### Films with (10-11) faces that contain oxygen: band gap, ionisation energy and electron affinity

In this exercise we look at 13 films with (10-11) faces that contain oxygen. For each one, the band gap, ionisation energy and electron affinity were calculated with PBEsol, using VASP.

```
crystal          crystal structure                     film  band gap (eV)  ionisation energy (eV)  electron affinity (eV)
Ti2O3(10-11)                  R-3c                    4.2 Å            0.3                   3.694                    3.41
In2O3(10-11)                  R-3c                    9.1 Å            0.9                   6.554                    5.61
Si6SO11(10-11)                   –   14 Å, S at the surface            1.3                   6.478                    5.22
Si6SeO11(10-11)                  –  14 Å, Se at the surface            1.4                   6.081                    4.72
SiO2(10-11)                      –   14 Å, O at the surface            2.2                   7.003                    4.78
SrSb2O6(10-11)               P-31m                    7.0 Å            2.2                   6.666                    4.43
AlGaO3(10-11)                  R-3                    8.1 Å            2.8                   7.270                    4.51
CdTiO3(10-11)                  R-3                   17.3 Å            2.8                   6.248                    3.46
Rb2CO3(10-11)             P6_3/mcm                    4.1 Å            2.8                   3.540                    0.75
La2SO2(10-11)                P-3m1                    6.2 Å            3.1                   4.869                    1.76
Lu2O3(10-11)                 P-3m1                    8.1 Å            3.4                   5.530                    2.17
NaNbO3(10-11)                  R-3                   17.7 Å            3.9                   6.541                    2.69
Al2O3(10-11)                  R-3c                    5.9 Å            4.9                   8.224                    3.28
```

Now compare electron affinity with band gap. On the whole, the crystals with a larger electron affinity are the ones whose band gap is smaller. Compare SiO2(10-11) and Ti2O3(10-11). SiO2(10-11) has the larger electron affinity, 4.78 eV against 3.41 eV. But its band gap, 2.2 eV, is larger than the 0.3 eV of Ti2O3(10-11).